Volume per atom and density for a set of crystals of three elements

For 8 crystals of three elements, the table gives volume per atom and density as calculated with PET-OMAD-S in UPET 0.3.1. The formula alone fixes the mean atomic mass, so it is not a result of the calculations.

```
crystal   structure  volume per atom (Å³)  mean atomic mass (u)  density (g/cm³)
Ba3BiN     P6_3/mmc                  33.4                 127.0            6.312
Sr2SnS4        Ama2                  26.2                  60.3            3.825
Mg3ZnTe4       Cmmm                  25.0                  81.1            5.378
Al4AsP3          Pm                  21.7                  34.5            2.643
CuAuSb         Pmm2                  18.1                 127.4           11.661
TaW3C4        Pm-3m                  10.4                  97.6           15.521
ScAlN2        P-3m1                   9.7                  25.0            4.271
CoNiB2       P2_1/m                   7.7                  34.8            7.534
```

Crystals with a higher density mostly have a higher mean atomic mass as well. Exceptions exist. For CoNiB2, the density is 7.534 g/cm³ and the mean atomic mass 34.8 u, for Mg3ZnTe4 they are 5.378 g/cm³ and 81.1 u, so the density of CoNiB2 is higher while its mean atomic mass is lower. Volume per atom explains the result: 25.0 Å³ for Mg3ZnTe4 and 7.7 Å³ for CoNiB2. Since density is mean atomic mass over this volume, Mg3ZnTe4 is less dense despite its heavier atoms. The highest density in the table belongs to TaW3C4, 15.521 g/cm³, the lowest to Al4AsP3, 2.643 g/cm³.